Table of maximum zone-centre phonon frequency without LO shift, bulk modulus and shear modulus for crystals of space group Cm

Each of the 15 crystals of space group Cm in the table has its maximum zone-centre phonon frequency without LO shift, bulk modulus and shear modulus listed, as calculated with r2SCAN in the unnamed plane-wave code.

```json
[
  {"crystal": "AlGaInN3", "max. phonon at Γ, no LO shift (cm⁻¹)": 706, "bulk modulus (GPa)": 180, "shear modulus (GPa)": 94.65},
  {"crystal": "Sc2SiGeO7", "max. phonon at Γ, no LO shift (cm⁻¹)": 1105, "bulk modulus (GPa)": 158, "shear modulus (GPa)": 65.66},
  {"crystal": "SiGe", "max. phonon at Γ, no LO shift (cm⁻¹)": 486, "bulk modulus (GPa)": 85, "shear modulus (GPa)": 63.14},
  {"crystal": "In2SiGeO7", "max. phonon at Γ, no LO shift (cm⁻¹)": 1095, "bulk modulus (GPa)": 150, "shear modulus (GPa)": 58.09},
  {"crystal": "Y2SiGeO7", "max. phonon at Γ, no LO shift (cm⁻¹)": 1032, "bulk modulus (GPa)": 138, "shear modulus (GPa)": 54.94},
  {"crystal": "AlGaInP3", "max. phonon at Γ, no LO shift (cm⁻¹)": 428, "bulk modulus (GPa)": 82, "shear modulus (GPa)": 46.55},
  {"crystal": "HfTi2Pb3O9", "max. phonon at Γ, no LO shift (cm⁻¹)": 818, "bulk modulus (GPa)": 98, "shear modulus (GPa)": 43.82},
  {"crystal": "AlGaIn2P4", "max. phonon at Γ, no LO shift (cm⁻¹)": 428, "bulk modulus (GPa)": 78, "shear modulus (GPa)": 43.01},
  {"crystal": "Y2HfGeO7", "max. phonon at Γ, no LO shift (cm⁻¹)": 902, "bulk modulus (GPa)": 116, "shear modulus (GPa)": 41.44},
  {"crystal": "AlGaIn2AsP3", "max. phonon at Γ, no LO shift (cm⁻¹)": 423, "bulk modulus (GPa)": 75, "shear modulus (GPa)": 40.84},
  {"crystal": "ZrTiPb2O6", "max. phonon at Γ, no LO shift (cm⁻¹)": 718, "bulk modulus (GPa)": 117, "shear modulus (GPa)": 39.98},
  {"crystal": "AlGaInAs3", "max. phonon at Γ, no LO shift (cm⁻¹)": 352, "bulk modulus (GPa)": 68, "shear modulus (GPa)": 39.41},
  {"crystal": "Zn2HgSeS2", "max. phonon at Γ, no LO shift (cm⁻¹)": 322, "bulk modulus (GPa)": 67, "shear modulus (GPa)": 25.96},
  {"crystal": "ZnHgSe2", "max. phonon at Γ, no LO shift (cm⁻¹)": 206, "bulk modulus (GPa)": 56, "shear modulus (GPa)": 19.31},
  {"crystal": "Li2GeSe3", "max. phonon at Γ, no LO shift (cm⁻¹)": 474, "bulk modulus (GPa)": 23, "shear modulus (GPa)": 10.00}
]
```

Crystals with a higher bulk modulus mostly have a higher shear modulus as well. An exception appears with ZrTiPb2O6 (bulk modulus 117 GPa, shear modulus 39.98 GPa) and AlGaInP3 (bulk modulus 82 GPa, shear modulus 46.55 GPa): the crystal with the higher bulk modulus, ZrTiPb2O6, has the lower shear modulus. The bulk modulus drops steadily along AlGaInN3 180 GPa, AlGaInP3 82 GPa, AlGaInAs3 68 GPa, where a single element is replaced by the next one down its group. Of all entries, AlGaInN3 has the highest bulk modulus (180 GPa) and Li2GeSe3 the lowest bulk modulus (23 GPa). Of the crystals in the table, 3 contain selenium. Their mean bulk modulus is 49 GPa, and that of the others is 112 GPa.